### Films with (11-20) faces: work function and surface energy

For 9 films with (11-20) faces, we calculated the work function and surface energy with r2SCAN, using VASP 6.6.1. The results are collected in the table below.

| crystal | crystal structure | film | work function (eV) | surface energy (J/m²) |
|---|---|---|---|---|
| RuO3(11-20) | P6_322 | 9.4 Å | 6.82 | 0.7 |
| ZnBe6Ni(11-20) | R-3m | 7.3 Å | 5.01 | 1.8 |
| Si3Ge4C(11-20) | P3m1 | 5.6 Å | 4.85 | 0.7 |
| Mg2PtSn(11-20) | P6_3/mmc | 11.5 Å | 4.16 | 0.9 |
| NbN(11-20) | WC type | 10.3 Å | 4.12 | 3.2 |
| HfMoN2(11-20) | P-6m2 | 5.9 Å | 4.02 | 2.4 |
| ThCd2(11-20) | P6/mmm | 15.1 Å | 3.96 | 1.1 |
| TiV2C2(11-20) | R-3m | 5.9 Å | 3.57 | 3.4 |
| ZrVC2(11-20) | R-3m | 9.3 Å | 3.32 | 2.9 |

The largest work function belongs to RuO3(11-20), at 6.82 eV. The smallest belongs to ZrVC2(11-20), at 3.32 eV. As a rule, the work function tends to be smaller where the surface energy is higher. Against the tendency, the work function of ZnBe6Ni(11-20) is larger than that of Mg2PtSn(11-20) (5.01 eV against 4.16 eV), even though ZnBe6Ni(11-20) has the higher surface energy (1.8 J/m² against 0.9 J/m²).